**Table of band gaps for crystals that contain indium**

This table holds the band gaps that I calculated for 9 crystals that contain indium. The calculations were done with r2SCAN+SOC in the unnamed plane-wave code. For the structures, I used those obtained earlier by relaxation with PBE. Unlike the other values, the mean atomic mass follows from the formula alone.

\begin{tabular}{lrrr}
\hline
crystal & structure & mean atomic mass (u) & band gap (eV) \\
\hline
AlInP2 & R3m & 51 & 1.669 \\
Al2GaIn2P5 & R3m & 51 & 1.358 \\
ScInN2 & P4/mmm & 47 & 0.854 \\
In3B2N5 & R3m & 44 & 0.653 \\
Ga2In3N5 & R3m & 55 & 0.219 \\
GaIn6Sb & P-6m2 & 110 & 0.000 \\
Sr4In2PN & Amm2 & 78 & 0.000 \\
InN & wurtzite & 64 & 0.000 \\
In2Ni3Bi2 & C2/m & 118 & 0.000 \\
\hline
\end{tabular}

On the whole, a larger band gap goes with a lower mean atomic mass in this table. AlInP2 and In3B2N5 are an exception. AlInP2 has the larger band gap (1.669 eV against 0.653 eV). Yet its mean atomic mass is higher, at 51 u against 44 u. The mean band gap is 1.009 eV for the 3 crystals that contain phosphorus and 0.288 eV for those that do not.